**Calculated surface energy, electron affinity, mean nearest-neighbour distance and band gap for films that contain barium**

The values in this table are surface energy, electron affinity, mean nearest-neighbour distance and band gap for 11 films that contain barium, calculated in Quantum ESPRESSO 7.5 at the PBEsol level.

| crystal | crystal structure | film | surface energy (J/m²) | electron affinity (eV) | mean nearest-neighbour distance (Å) | band gap (eV) |
|---|---|---|---|---|---|---|
| BaCl2(10-10) | P-62m | 20.8 Å | 0.295 | 2.35 | 3.0679 | 4.492 |
| BaSrZr2O6(100) | I-42m | 5.8 Å | 1.011 | 1.38 | 2.1010 | 3.727 |
| BaZnF4(110) | Cmc2_1 | 8.0 Å | 0.514 | 1.65 | 2.0754 | 4.532 |
| BaSrTiO4(100) | I4mm | 5.9 Å | 1.079 | 1.86 | 2.1286 | 1.778 |
| BaHfN2(11-20) | R3m | 9.1 Å | 0.793 | 2.50 | 2.1279 | 0.434 |
| BaIF(100) | P4/nmm | 13.8 Å | 0.364 | 1.44 | 2.9021 | 3.752 |
| BaPbO3(100) | I4/mcm | 6.0 Å | 0.696 | 4.65 | 2.1957 | 0.903 |
| Ba3In2O6(101) | I4/mmm | 12.4 Å | 0.695 | 3.47 | 2.2385 | 1.038 |
| Ba2PbO4(001) | I4/mmm | 19.9 Å | 0.600 | 2.69 | 2.2890 | 1.363 |
| BaS(110) | rock salt | 11.2 Å | 0.732 | 2.17 | 3.0686 | 1.581 |
| BaZrS3(100) | Pnma | 14.2 Å | 0.579 | 4.81 | 2.5789 | 1.154 |

At the top end of the band gap column sits BaZnF4(110) with 4.532 eV. At the bottom end sits BaHfN2(11-20) with 0.434 eV. The band gap and the electron affinity broadly run in opposite directions here. A larger band gap usually means a smaller electron affinity, though not in every case. BaZrS3(100) goes against this. Its band gap is larger than that of BaHfN2(11-20) (1.154 eV against 0.434 eV), yet its electron affinity is larger (4.81 eV against 2.50 eV).